Listed here are 12 crystals of space group P312 that contain oxygen together with their lattice parameter c and Young's modulus. The values come from PBE calculations run in VASP 6.6.1.

```
crystal    c (Å)  Young's modulus (GPa)
NbPbAsO6  5.4162                    104
BaNbSbO6  5.7737                     93
CdMoSnO6  4.8515                     93
LiPtClO6  4.7172                     80
HgSbAsO6  5.0605                     85
PbSbAsO6  5.5053                    123
TaPbAsO6  5.4335                    113
KAuSeO6   6.1086                     68
SrNbAsO6  5.3958                    113
BaNbAsO6  5.7501                    100
LiNiIO6   4.8250                     76
CaNbAsO6  5.0651                    124
```

The highest Young's modulus in the table belongs to CaNbAsO6, at 124 GPa, and the lowest to KAuSeO6, at 68 GPa. There is no clear connection between the Young's modulus and the lattice parameter c of these crystals. Along the group series CaNbAsO6 124 GPa, SrNbAsO6 113 GPa, BaNbAsO6 100 GPa, the Young's modulus decreases without a break. Of the crystals listed, 7 contain arsenic. Their mean Young's modulus is 109 GPa, compared with 82 GPa for the others.